For 13 crystals that contain tellurium I ran r2SCAN calculations in VASP to get the band gaps. The values are in the table. All geometries come from an earlier relaxation with PBE. I took the mean atomic mass from the formula, not from the calculations.

<table>
<tr><th>crystal</th><th>structure</th><th>mean atomic mass (u)</th><th>band gap (eV)</th></tr>
<tr><td>Li3VTe4O12</td><td>P1</td><td>38.71</td><td>2.11</td></tr>
<tr><td>CaTiTeO2</td><td>P3m1</td><td>49.51</td><td>0.00</td></tr>
<tr><td>NiTe</td><td>NiAs type</td><td>93.15</td><td>0.00</td></tr>
<tr><td>Zn3Hg2TeSe2S2</td><td>Pm</td><td>94.70</td><td>0.00</td></tr>
<tr><td>ZnCdTeSe</td><td>P3m1</td><td>96.09</td><td>0.53</td></tr>
<tr><td>GeTe</td><td>rock salt</td><td>100.11</td><td>0.23</td></tr>
<tr><td>MnCdTe2</td><td>P-3m1</td><td>105.64</td><td>0.00</td></tr>
<tr><td>MgHgTeSe</td><td>Pmm2</td><td>107.87</td><td>0.73</td></tr>
<tr><td>ZrTe</td><td>NiAs type</td><td>109.41</td><td>0.00</td></tr>
<tr><td>Sn4PbTe4S</td><td>R3m</td><td>122.45</td><td>0.32</td></tr>
<tr><td>ZnW6SiTe6</td><td>P-6</td><td>140.15</td><td>0.00</td></tr>
<tr><td>Pb2TeSe</td><td>R-3m</td><td>155.24</td><td>0.92</td></tr>
<tr><td>SnPb3Te4</td><td>P4/mmm</td><td>156.34</td><td>0.63</td></tr>
</table>

I find no clear relation between the mean atomic mass and the band gap in this table.